Calculated volume per atom and Fermi velocity of crystals that contain lithium

PBEsol calculations in SIESTA give the volume per atom and Fermi velocity shown below for 14 crystals that contain lithium.

| crystal | volume per atom (Å³) | mean Fermi velocity (×10⁵ m/s) |
|---|---|---|
| LiIn (Fd-3m) | 19.829 | 6.449 |
| LiZn2Pt (Heusler) | 13.399 | 10.497 |
| LiIn2Pd (Heusler) | 17.532 | 10.461 |
| Li2TiAl (Heusler) | 14.636 | 3.366 |
| LiAlAuPb (F-43m) | 20.134 | 9.184 |
| LiMg2Ag (Heusler) | 17.858 | 10.551 |
| Li2InRh (F-43m) | 15.351 | 7.530 |
| Li2InAu (F-43m) | 16.886 | 10.733 |
| LiPt (CsCl type) | 12.313 | 10.142 |
| NaLi2Pb (Heusler) | 21.139 | 6.557 |
| LiAu (CsCl type) | 14.473 | 11.313 |
| LiAl2Pd (Heusler) | 14.014 | 10.842 |
| LiTl (CsCl type) | 20.248 | 13.279 |
| LiGa3 (Cu3Au type) | 16.096 | 12.511 |

The volume per atom and the Fermi velocity show no clear relation in this table. Li2TiAl and LiAu have nearly the same volume per atom (14.636 Å³, 14.473 Å³) but clearly different Fermi velocities (3.366 ×10⁵ m/s, 11.313 ×10⁵ m/s). The largest volume per atom belongs to NaLi2Pb (21.139 Å³), the smallest to LiPt (12.313 Å³).